**Computed electron affinity, ionisation energy and band gap of selected films that contain tin**

The electron affinity, ionisation energy and band gap of 11 films that contain tin are given in the table below. None of these values is measured: each was calculated with revTPSS in VASP. All structures had first been relaxed with r2SCAN, and these relaxed structures were then used for the calculations.

| crystal | crystal structure | film | electron affinity (eV) | ionisation energy (eV) | band gap (eV) |
|---|---|---|---|---|---|
| Mg3SnPb2Se6(010) | C2/m | 18.5 Å | 3.501 | 4.00 | 0.5 |
| SnPb2Te2Se(100) | Imm2 | 8.9 Å | 3.800 | 4.39 | 0.6 |
| SnPb2Se3(11-20) | P-3m1 | 4.3 Å | 3.218 | 4.61 | 1.4 |
| Si3Ge2Sn(11-20) | P3m1 | 8.1 Å, H-capped | 3.461 | 4.65 | 1.2 |
| Sn3Te2Se(11-20) | P-3m1 | 4.4 Å | 3.642 | 4.72 | 1.1 |
| Sn3TeSe2(11-20) | P-3m1 | 4.4 Å | 3.588 | 4.75 | 1.2 |
| TiSnS4(110) | Imma | 5.0 Å | 5.068 | 6.09 | 1.0 |
| SnO2(001) | P4_2/mnm | 6.4 Å | 5.810 | 6.82 | 1.0 |
| Cs2SnCl6(111) | Fm-3m | 18.6 Å | 3.780 | 6.87 | 3.1 |
| HfSnO4(110) | I4_1md | 9.7 Å | 5.223 | 7.80 | 2.6 |
| GeSnO4(100) | P-42_1m | 9.2 Å | 6.070 | 7.95 | 1.9 |

On the whole, crystals with a larger band gap also have a higher ionisation energy, although the pattern is not perfect. One exception concerns SnPb2Se3(11-20) and SnO2(001). The band gap is larger for SnPb2Se3(11-20) (1.4 eV) than for SnO2(001) (1.0 eV), while the ionisation energy of SnPb2Se3(11-20), at 4.61 eV, is lower than that of SnO2(001), at 6.82 eV. Looking at the band gap, the two ends of the range are Cs2SnCl6(111) at 3.1 eV and Mg3SnPb2Se6(010) at 0.5 eV.